Below are 16 films with (110) faces with their surface energy, density of states near the Fermi level and work function. The values were calculated with PBEsol, using GPAW 26.7.0.

```
crystal,crystal structure,film,surface energy (J/m²),DOS within 0.2 eV of the Fermi level (states/eV per atom),work function (eV)
TiCuRuW(110),P4mm,4.4 Å,2.1,0.907,4.15
NaAuPb(110),Fmmm,9.8 Å,0.5,0.302,3.34
AlGaAu(110),P4mm,12.9 Å,0.8,0.324,4.66
Nb(110),bcc,13.9 Å,2.3,1.369,4.63
Fe3Si(110),Fm-3m,3.9 Å,2.6,1.115,4.84
Ru2SiGe(110),P4/mmm,4.2 Å,1.9,0.909,4.87
Ti3Co2NiSi3(110),Amm2,6.9 Å,2.9,0.852,4.19
Li2InPd(110),F-43m,8.9 Å,1.0,0.482,4.01
VIr(110),P4/mmm,11.5 Å,3.3,1.091,4.84
Ni(110),fcc,12.2 Å,2.7,1.713,4.65
TaRe2(110),I4/mmm,8.9 Å,3.0,0.815,4.83
Al4Ni3Pt(110),P4/mmm,10.2 Å,1.6,0.432,4.84
LaMgAg2(110),Heusler,10.1 Å,0.9,0.786,2.77
Al2CuAg(110),P4mm,7.9 Å,1.2,0.385,4.40
NiMo(110),P4/mmm,9.2 Å,2.9,1.030,4.37
Al4Cu(110),Immm,9.0 Å,0.9,0.399,4.00
```

Of the crystals in the table, Ni(110) has the highest density of states near the Fermi level, 1.713 states/eV per atom, and NaAuPb(110) the lowest density of states near the Fermi level, 0.302 states/eV per atom. As a tendency, a higher surface energy goes with a higher density of states near the Fermi level. TaRe2(110) and Nb(110) go against this. The surface energy of TaRe2(110) is higher (3.0 J/m² against 2.3 J/m²), but its density of states near the Fermi level is lower (0.815 states/eV per atom against 1.369 states/eV per atom). The 4 crystals that contain aluminium have a mean density of states near the Fermi level of 0.385 states/eV per atom. For the others the mean is 0.948 states/eV per atom.